Listed below are the shear modulus, mean nearest-neighbour distance and longitudinal speed of sound of 8 crystals of two elements, as calculated using r2SCAN and the unnamed code.

| crystal | structure | shear modulus (GPa) | mean nearest-neighbour distance (Å) | longitudinal speed of sound (km/s) |
|---|---|---|---|---|
| AgBr | zinc blende | 2 | 2.70 | 2.63 |
| SnSe | rock salt | 32 | 3.01 | 3.98 |
| SiSn | C2/m | 42 | 2.48 | 5.15 |
| CaPd5 | P6/mmm | 54 | 2.73 | 4.76 |
| AlRh | NiAs type | 74 | 2.56 | 6.09 |
| LiPt8 | I4/mmm | 93 | 2.70 | 4.33 |
| AlPt3 | Cu3Au type | 101 | 2.75 | 4.71 |
| VPt2 | Immm | 123 | 2.69 | 5.06 |

In general, a larger mean nearest-neighbour distance is accompanied by a lower longitudinal speed of sound. One departure from the trend involves AlPt3 and AgBr: AlPt3 has the larger mean nearest-neighbour distance of the two (2.75 Å versus 2.70 Å) but the higher longitudinal speed of sound (4.71 km/s versus 2.63 km/s).